# On the degree of spin polarisation near the Fermi level, maximum atomic spin moment and density of states near the Fermi level of crystals that contain cobalt

The table below lists the degree of spin polarisation near the Fermi level, maximum atomic spin moment and density of states near the Fermi level of 8 crystals that contain cobalt, as calculated with AM05 in Quantum ESPRESSO 7.5.

| crystal | degree of spin polarisation (%) | max. spin moment of an atom (μB) | DOS within 0.2 eV of the Fermi level (states/eV per atom) |
|---|---|---|---|
| TiCo (CsCl type) | 2.5 | 0.4 | 1.3 |
| Li2HfCoP2 (P-4m2) | 21.2 | 0.6 | 0.4 |
| CoW3 (Fm-3m) | 12.2 | 1.2 | 1.1 |
| CoPt (CsCl type) | 86.3 | 2.0 | 1.7 |
| FeCoNi2 (P-3m1) | 62.8 | 2.4 | 1.0 |
| FeCo3 (Cu3Au type) | 64.4 | 2.5 | 1.0 |
| FeCo (CsCl type) | 58.9 | 2.7 | 0.7 |
| Fe2CoPd (P4/mmm) | 66.4 | 2.8 | 1.0 |

The maximum atomic spin moment ranged from 0.4 μB for TiCo to 2.8 μB for Fe2CoPd. Crystals with a larger maximum atomic spin moment tended to have a higher degree of spin polarisation near the Fermi level as well. Compared with CoPt, FeCo had a larger maximum atomic spin moment, 2.7 μB against 2.0 μB, and yet a lower degree of spin polarisation near the Fermi level, 58.9 % against 86.3 %, contrary to the tendency. Averaged over the 4 crystals that contain iron, the maximum atomic spin moment was 2.6 μB, and over the remaining ones 1.1 μB.